For this table we took 8 films that contain selenium and ran PBE calculations in VASP 6.6.1 to get their ionisation energy, electron affinity and mean nearest-neighbour distance.

| crystal | crystal structure | film | ionisation energy (eV) | electron affinity (eV) | mean nearest-neighbour distance (Å) |
|---|---|---|---|---|---|
| PtSnSe4(110) | Imma | 8.2 Å | 5.47 | 5.1 | 2.520 |
| Sb4Te3Se3(010) | C2/m | 6.2 Å | 4.83 | 4.6 | 2.699 |
| Hg2TeSe(11-20) | R3m | 9.1 Å | 5.16 | 4.5 | 2.689 |
| GaSe(11-20) | NiAs type | 7.7 Å | 4.97 | 4.3 | 2.595 |
| Y2Al2SeO5(11-20) | – | 11 Å, Se at the surface | 6.96 | 4.2 | 2.007 |
| Zn3Te2Se(10-10) | – | 11 Å, Se at the surface | 5.46 | 4.1 | 2.543 |
| MgSe(110) | rock salt | 3.9 Å | 5.32 | 3.6 | 2.518 |
| Ca3Se2S(11-20) | P-6m2 | 10.2 Å | 4.62 | 2.5 | 2.819 |

Y2Al2SeO5(11-20) stood out with the highest ionisation energy of the set, 6.96 eV, and Ca3Se2S(11-20) with the lowest ionisation energy, 4.62 eV. We saw ionisation energy run against mean nearest-neighbour distance in the main, so that a larger mean nearest-neighbour distance usually went with a lower ionisation energy. Take PtSnSe4(110) and MgSe(110). PtSnSe4(110) had a larger mean nearest-neighbour distance (2.520 Å vs. 2.518 Å) but a higher ionisation energy (5.47 eV vs. 5.32 eV), which went against the trend.